### Formation energy and density across crystals that contain lutetium

For 10 crystals that contain lutetium, we calculated the formation energy and density with r2SCAN+rVV10 in VASP, and the results are gathered in the table below. The mean atomic mass is not a calculated result. It follows directly from the chemical formula.

| crystal | structure | formation energy (eV/atom) | density (g/cm³) | mean atomic mass (u) |
|---|---|---|---|---|
| LaLuAl2O6 | Imm2 | -3.701 | 7.417 | 46.38 |
| LaLuAl2O6 | P-3m1 | -3.502 | 6.264 | 46.38 |
| LuMgNO | P4/mmm | -2.486 | 8.039 | 57.32 |
| Lu2Ge2O5 | P-3m1 | -2.288 | 7.614 | 63.91 |
| LuS | rock salt | -2.165 | 8.962 | 103.52 |
| LuTaSe2S2 | Pm | -1.455 | 6.746 | 96.33 |
| Lu2Pd2Sn | P4/mbm | -0.968 | 10.985 | 136.30 |
| LiLuRhSb | F-43m | -0.905 | 9.740 | 101.64 |
| Lu2Pd2Pb | P4/mbm | -0.872 | 12.106 | 154.00 |
| Lu2Al3Fe | R-3m | -0.450 | 7.414 | 81.12 |

Crystals with a higher mean atomic mass mostly have a higher density as well, although this is a tendency rather than a strict rule. Compare LuTaSe2S2 with LuMgNO. Although the mean atomic mass of LuTaSe2S2 (96.33 u) is higher than that of LuMgNO (57.32 u), the density of LuTaSe2S2 (6.746 g/cm³) is lower than that of LuMgNO (8.039 g/cm³). Why is LuTaSe2S2 less dense than LuMgNO when its atoms are heavier? Density is the mean atomic mass over the volume per atom, and the volume per atom of LuTaSe2S2 is 23.711 Å³, against 11.839 Å³ for LuMgNO. The larger volume fully accounts for the lower density. Lu2Pd2Pb has the highest density of the table, 12.106 g/cm³. At the other end is LaLuAl2O6 (P-3m1), with 6.264 g/cm³.